Values of lattice parameter b and shear modulus in crystals of space group Pc that contain oxygen

Here are 7 crystals of space group Pc that contain oxygen with their lattice parameter b and shear modulus. The values were calculated with PET-MAD-S 1.6, using UPET 0.3.1.

```json
[
  {"crystal": "HfNbO4", "b (Å)": 5.13, "shear modulus (GPa)": 94.87},
  {"crystal": "ZrWN2O2", "b (Å)": 5.10, "shear modulus (GPa)": 93.95},
  {"crystal": "HfWO4", "b (Å)": 5.04, "shear modulus (GPa)": 90.78},
  {"crystal": "ZrWO4", "b (Å)": 5.06, "shear modulus (GPa)": 81.66},
  {"crystal": "HfWO5", "b (Å)": 3.85, "shear modulus (GPa)": 51.26},
  {"crystal": "WPbO5", "b (Å)": 3.90, "shear modulus (GPa)": 49.82},
  {"crystal": "WSnO5", "b (Å)": 3.83, "shear modulus (GPa)": 47.26}
]
```

Of the crystals in the table, HfNbO4 has the highest shear modulus (94.87 GPa) and WSnO5 the lowest shear modulus (47.26 GPa). There is a tendency for a higher shear modulus to go with a larger lattice parameter b. It is a tendency, not a strict rule. Compare HfWO4 with ZrWO4: the shear modulus is 90.78 GPa for HfWO4 and 81.66 GPa for ZrWO4, so HfWO4 has the higher shear modulus. Even so, its lattice parameter b of 5.04 Å is smaller than the 5.06 Å of ZrWO4.